Volume per atom, formation energy and net spin moment per atom calculated for crystals that contain lithium

The table below gives the volume per atom, formation energy and net spin moment per atom for 8 crystals that contain lithium. All values were obtained from PBE+U calculations carried out in VASP.

| crystal | structure | volume per atom (Å³) | formation energy (eV/atom) | net moment per atom (μB) |
|---|---|---|---|---|
| LiVMnO4 | Cmcm | 11.8 | -2.38 | 0.00 |
| Li2NiW2O8 | P-1 | 10.8 | -2.17 | 0.00 |
| Na2Li6MnO6 | P6_3cm | 11.0 | -1.92 | 0.00 |
| Ba2LiFe3O6 | Fmmm | 15.0 | -2.06 | 0.00 |
| Li4FeTe3O12 | P2 | 11.3 | -1.81 | 0.22 |
| LiMg6FeO8 | P4/mmm | 9.4 | -2.77 | 0.31 |
| LiGaCoF6 | P321 | 11.2 | -2.82 | 0.33 |
| LiMgFeF6 | P-31c | 11.0 | -3.18 | 0.56 |

Separating the 4 crystals that contain iron from the rest gives mean values of the net spin moment per atom of 0.27 μB and 0.08 μB, respectively. For the majority of entries, a crystal whose net spin moment per atom is larger than that of another has a lower formation energy. This trend is not without exceptions. Li4FeTe3O12 has a larger net spin moment per atom than LiVMnO4 (0.22 μB against 0.00 μB), yet its formation energy is higher (-1.81 eV/atom against -2.38 eV/atom).